Oxygen vacancies in crystals that contain oxygen, computed outward shift of the neighbours, defect formation energy and maximum shift of a host atom

For 9 oxygen vacancies in crystals that contain oxygen, the outward shift of the neighbours, defect formation energy and maximum shift of a host atom were calculated in SevenNet with SevenNet-l3i5. The results are tabulated here.

| crystal | crystal structure | defect | mean outward shift of neighbours (Å) | defect formation energy (eV) | max. shift of a host atom (Å) |
|---|---|---|---|---|---|
| ZrHfO4 | Cmmm | O vacancy (next to 2 Hf and 1 Zr), cell of 23 atoms | 0.04 | 6.90 | 0.07 |
| YTaO4 | P2/c | O vacancy (3-fold site), cell of 23 atoms | 0.02 | 6.88 | 0.08 |
| Zr3HfO8 | Immm | O vacancy (site 3 of 3), cell of 23 atoms | 0.05 | 6.68 | 0.09 |
| ZrHf3O8 | P-42m | O vacancy (next to 2 Hf), cell of 23 atoms | -0.05 | 6.37 | 0.13 |
| Zr2HfTiO8 | Cmmm | O vacancy (next to 1 Ti and 2 Zr), cell of 23 atoms | 0.11 | 5.85 | 0.20 |
| Mg5ZnO6 | Cmmm | O vacancy (site 4 of 4), cell of 23 atoms | -0.03 | 5.45 | 0.28 |
| ZrTi2Pb3O9 | Pmm2 | O vacancy (site 4 of 6), cell of 29 atoms | 0.09 | 5.10 | 0.09 |
| SiGeO4 | C222_1 | O vacancy (site 1 of 2), cell of 23 atoms | -0.30 | 4.02 | 0.49 |
| Ti3PbO8 | Cmmm | O vacancy (next to 1 Pb and 2 Ti), cell of 23 atoms | -0.04 | 1.37 | 0.87 |

A higher defect formation energy mostly goes with a smaller maximum shift of a host atom in this table. The O vacancy in Zr2HfTiO8 runs against this: its defect formation energy is higher than that of the O vacancy in ZrTi2Pb3O9 (5.85 eV against 5.10 eV), yet its maximum shift of a host atom is larger (0.20 Å against 0.09 Å).

Neutral defects only. The reference for exchanged atoms is the pure elements.